## Table of refractive indices at 589 nm with excitons for crystals that contain nitrogen

For 15 crystals that contain nitrogen, this entry gives refractive indices at 589 nm with excitons as obtained from G0W0+BSE calculations in VASP. All structures were first relaxed with r2SCAN. Unlike the other columns, the mean atomic mass requires no calculation beyond the formula.

```
crystal            refractive index at 589 nm, with excitons  mean atomic mass (u)
AlB2N3 (Imm2)                                            2.1                    15
GaAlN2 (Pmc2_1)                                          2.2                    31
AlGa2N3 (Imm2)                                           2.3                    35
Sc2AlInN4 (C2/m)                                         2.8                    36
NaN3 (C2/m)                                              1.6                    16
GaAl3N4 (P6_3mc)                                         2.1                    26
AlGa7N8 (P3m1)                                           2.3                    39
ZnGa2GeN4 (I-42m)                                        2.4                    42
Sc2GaInN4 (C2/m)                                         2.9                    41
ZnCN2 (R-3m)                                             2.2                    26
LiN3 (C2/m)                                              1.7                    12
Zr2CN4 (P-3m1)                                           2.7                    36
Hf2CN4 (P-3m1)                                           2.5                    61
AlN (wurtzite)                                           2.1                    20
MgCN2 (R-3m)                                             1.8                    16
```

A higher refractive index at 589 nm with excitons goes, on the whole, with a higher mean atomic mass. Compared with ZnGa2GeN4, Sc2AlInN4 has a higher refractive index at 589 nm with excitons, 2.8 against 2.4. Even so, its mean atomic mass of 36 u is lower than that of ZnGa2GeN4, 42 u. The refractive index at 589 nm with excitons ranges from 1.6 for NaN3 to 2.9 for Sc2GaInN4.